Below are 16 crystals of space group Pnma. We calculated their volume per atom and density with PET-MAD-S 1.6+D3(BJ), using UPET 0.3.1.

| crystal | volume per atom (Å³) | density (g/cm³) |
|---|---|---|
| BiSI | 30.995 | 6.6 |
| CO2 | 14.225 | 1.7 |
| SbSBr | 26.896 | 4.8 |
| LaLuO3 | 14.293 | 8.4 |
| Bi2S3 | 24.966 | 6.8 |
| SbSCl | 25.320 | 4.1 |
| CaSeO3 | 14.187 | 3.9 |
| Sb2Te3 | 33.528 | 6.2 |
| Se2C | 29.220 | 3.2 |
| In2Se3 | 29.578 | 5.2 |
| CaH2 | 11.519 | 2.0 |
| ThS2 | 21.924 | 7.5 |
| Sb2Se3 | 27.863 | 5.7 |
| Sb2S3 | 24.512 | 4.6 |
| CS2 | 25.441 | 1.7 |
| BiSBr | 27.500 | 6.5 |

The volume per atom spans from 11.519 Å³ for CaH2 to 33.528 Å³ for Sb2Te3. Knowing the density of a crystal in this table does not help you guess its volume per atom. The density follows from two numbers: the mean atomic mass and the volume per atom. Divide the first by the second. With u and Å³, a factor of 1.6605 gives g/cm³.